Values of surface energy and mean nearest-neighbour distance in films that contain zinc

The 8 films that contain zinc in the table below were calculated with PET-OMAD-S in UPET 0.3.1, and for each we give the surface energy and mean nearest-neighbour distance.

| crystal | crystal structure | film | surface energy (J/m²) | mean nearest-neighbour distance (Å) |
|---|---|---|---|---|
| Li2MgZnAg4(10-10) | R-3m | 5.3 Å | 0.95 | 2.643 |
| ZnTl2GeSe4(100) | I-42m | 4.0 Å | 0.24 | 2.603 |
| Zn2PI(11-20) | P3m1 | 4.0 Å | 0.28 | 2.341 |
| Zn2CdHgS4(11-20) | P3m1 | 7.9 Å | 0.30 | 2.329 |
| ZnCdO2(110) | P4/mmm | 9.0 Å | 0.46 | 2.164 |
| MgZn3O4(11-20) | R-3m | 4.6 Å | 1.85 | 2.019 |
| ZnGeN2(100) | Pna2_1 | 13.6 Å | 1.69 | 1.861 |
| ZnWO4(001) | P2/c | 10.0 Å | 1.03 | 1.836 |

As a rule, though not a strict one, the surface energy decreases as the mean nearest-neighbour distance increases. The trend does not hold for Li2MgZnAg4(10-10) and Zn2PI(11-20). Although the mean nearest-neighbour distance of Li2MgZnAg4(10-10) is larger (2.643 Å versus 2.341 Å), its surface energy (0.95 J/m²) is higher than that of Zn2PI(11-20) (0.28 J/m²). ZnGeN2(100) (1.861 Å) and ZnWO4(001) (1.836 Å) match closely in mean nearest-neighbour distance. Their surface energy, however, is 1.69 J/m² and 1.03 J/m², respectively.